This table collects calculated values of effective hole mass and band gap for 13 crystals that contain molybdenum. The calculations used LDA as implemented in SIESTA. The crystal structures had been relaxed beforehand with a different method, r2SCAN+D3(BJ). The mean atomic mass in the table comes from the chemical formula, not from the calculations.

| crystal | hole mass (mₑ) | mean atomic mass (u) | band gap (eV) |
|---|---|---|---|
| Mo4Te6SeS (Pm) | 1.448 | 105 | 0.32 |
| MoTeSe (R3m) | 1.104 | 101 | 0.68 |
| Mo2TeSe3 (Imm2) | 1.134 | 93 | 0.74 |
| WMoTeS3 (Pm) | 0.921 | 84 | 0.85 |
| WMoSe2S2 (Pm) | 0.858 | 84 | 0.81 |
| Mo4Te3SeS4 (Pm) | 1.214 | 81 | 0.70 |
| Mo4Se7S (Pm) | 0.917 | 81 | 0.78 |
| Hg2MoO4 (P2_1/c) | 0.802 | 80 | 1.82 |
| WMoSeS3 (Cm) | 0.750 | 76 | 0.91 |
| W3MoS8 (Imm2) | 0.693 | 75 | 0.90 |
| W3MoS8 (P-6m2) | 0.693 | 75 | 0.85 |
| Mo4Se3S5 (Cm) | 0.824 | 65 | 0.77 |
| WMo3S8 (Imm2) | 0.723 | 61 | 0.85 |

Of all crystals in the table, Hg2MoO4 has the largest band gap, at 1.82 eV. The smallest band gap belongs to Mo4Te6SeS, at 0.32 eV. Crystals with a larger band gap tend to have a smaller effective hole mass. One exception is Hg2MoO4. Its band gap of 1.82 eV exceeds the 0.85 eV of W3MoS8 (P-6m2), but its effective hole mass (0.802 mₑ) is larger than that of W3MoS8 (P-6m2) (0.693 mₑ). The comparison of WMoTeS3 and Mo4Se3S5 likewise runs against the tendency. WMoTeS3 has a band gap of 0.85 eV, which is larger than the 0.77 eV of Mo4Se3S5. Its effective hole mass of 0.921 mₑ is nevertheless larger than the 0.824 mₑ of Mo4Se3S5. A mean band gap of 0.71 eV holds for the 8 crystals that contain selenium. The rest have a mean of 1.05 eV.